Crystals of space group P-6m2: density of states near the Fermi level and volume per atom

The density of states near the Fermi level and volume per atom in this table come from PBE calculations in SIESTA 5.4.2 and cover 14 crystals of space group P-6m2. The mean atomic mass column comes from the chemical formula alone.

| crystal | mean atomic mass (u) | DOS within 0.2 eV of the Fermi level (states/eV per atom) | volume per atom (Å³) |
|---|---|---|---|
| ZnCuO2 | 40.2 | 0.52 | 11.455 |
| Li3Ga2Ag3 | 60.5 | 0.36 | 16.383 |
| BeSiN2 | 16.3 | 0.13 | 9.742 |
| InNi4Si | 62.9 | 0.62 | 12.700 |
| CuPd2Sn | 98.8 | 0.39 | 18.691 |
| Ni4SiSn | 63.6 | 0.62 | 12.729 |
| Pt4Si3Ge3 | 108.2 | 0.36 | 17.629 |
| Al3Cu3Ir2 | 82.0 | 0.41 | 14.882 |
| W2MoN3 | 84.3 | 0.56 | 10.394 |
| Ta2NbCN2 | 82.5 | 0.41 | 11.141 |
| Cu2AgSn | 88.4 | 0.43 | 18.449 |
| Ag6SeC | 92.3 | 0.28 | 18.543 |
| La2Ni2I | 104.4 | 1.02 | 26.379 |
| Li2SeO | 27.2 | 0.24 | 14.263 |

Volume per atom ranges from 9.742 Å³ for BeSiN2 up to 26.379 Å³ for La2Ni2I. On the whole, volume per atom rises with mean atomic mass in this table, with some exceptions. One exception is W2MoN3: its mean atomic mass is higher than that of Li3Ga2Ag3 (84.3 u against 60.5 u), yet its volume per atom is smaller (10.394 Å³ against 16.383 Å³). Mean volume per atom: 10.426 Å³ for the 3 crystals that contain nitrogen, 16.555 Å³ for all others.